We calculated density, lattice parameter c and volume per atom for 6 crystals of space group P6_3/mmc that contain selenium. The method was PBE+D3(BJ) and the program was the unnamed code. The results are collected in the table below. The mean atomic mass follows from the formula alone. No calculation of the crystal is needed for it.

| crystal | mean atomic mass (u) | density (g/cm³) | c (Å) | volume per atom (Å³) |
|---|---|---|---|---|
| PtSe2 | 118 | 9.667 | 10.9920 | 20.213 |
| WSe2 | 114 | 9.534 | 12.7862 | 19.843 |
| HfSe2 | 112 | 7.675 | 12.7132 | 24.264 |
| RuSe2 | 86 | 7.311 | 11.6990 | 19.609 |
| MoSe2 | 85 | 7.122 | 12.7305 | 19.733 |
| FeSe2 | 71 | 6.497 | 11.8178 | 18.213 |

The largest lattice parameter c in this set belongs to WSe2, and the smallest lattice parameter c belongs to PtSe2. Their values are 12.7862 Å and 10.9920 Å. Put the mean atomic mass column next to the lattice parameter c column and no pattern appears. In this set there is no clear link between them.